## The longitudinal speed of sound, bulk modulus, elastic constant C11 and minimum optical phonon frequency of crystals that contain calcium

Using VASP 6.6.1 and PBEsol, I worked out the longitudinal speed of sound, bulk modulus, elastic constant C11 and minimum optical phonon frequency of 9 crystals that contain calcium. The results are gathered in the table.

| crystal | structure | longitudinal speed of sound (km/s) | bulk modulus (GPa) | C11 (GPa) | min. optical phonon at Γ (cm⁻¹) |
|---|---|---|---|---|---|
| BaCaNb2O6 | Fm-3m | 7.2 | 189.99 | 370.07 | −100.30 |
| Ca3ZnO4 | Pm-3m | 7.5 | 124.97 | 239.54 | −165.24 |
| CaGeBH | P3m1 | 6.6 | 80.33 | 217.11 | 197.72 |
| CaMg2AsN | P4/mmm | 6.9 | 80.18 | 168.08 | −64.73 |
| CaSi2 | P4_132 | 6.1 | 67.06 | 76.14 | 62.15 |
| CaGaSiH | P3m1 | 5.8 | 59.15 | 164.03 | 160.36 |
| Ca3AsF3 | Pm-3m | 5.7 | 47.22 | 109.79 | −172.01 |
| CaH2 | fluorite | 7.1 | 46.46 | 94.54 | 694.81 |
| Ca3Al | Fm-3m | 4.9 | 28.10 | 37.58 | 126.05 |

If I sort the table by bulk modulus, BaCaNb2O6 comes out on top at 189.99 GPa and Ca3Al at the bottom at 28.10 GPa. I see a general tendency for the bulk modulus to be higher when the elastic constant C11 is higher. It is a tendency, not a law. The rule does not hold for Ca3AsF3 compared with CaSi2. Its elastic constant C11 is higher (109.79 GPa versus 76.14 GPa), but its bulk modulus is lower (47.22 GPa versus 67.06 GPa).

Where the table shows a negative phonon frequency, the value is in fact imaginary, which signals that the structure cannot remain stable in this form.